### Computed volume per atom and density in crystals of space group Imm2

The table lists the volume per atom and density of 7 crystals of space group Imm2, calculated with PET-OMAD-S in UPET 0.3.1. The mean atomic mass in the table is not a result of the calculations but follows directly from the chemical formula.

| crystal | volume per atom (Å³) | density (g/cm³) | mean atomic mass (u) |
|---|---|---|---|
| TiNbVN3 | 9.5 | 6.839 | 38.96 |
| NbMo | 16.3 | 9.603 | 94.43 |
| Al2GaAs2P | 22.0 | 3.837 | 50.75 |
| In3As2N | 23.3 | 6.050 | 84.72 |
| Si3Sn2 | 25.3 | 4.226 | 64.33 |
| GaIn2Sb3 | 32.5 | 5.666 | 110.77 |
| CsRbGeI5Br | 38.4 | 4.835 | 111.71 |

The volume per atom ranges from 9.5 Å³ for TiNbVN3 to 38.4 Å³ for CsRbGeI5Br. As a rule, the crystals with the higher mean atomic mass are also those whose volume per atom is larger. The trend does not hold everywhere. Compared with Si3Sn2, NbMo has a higher mean atomic mass (94.43 u against 64.33 u), but its volume per atom is smaller (16.3 Å³ against 25.3 Å³).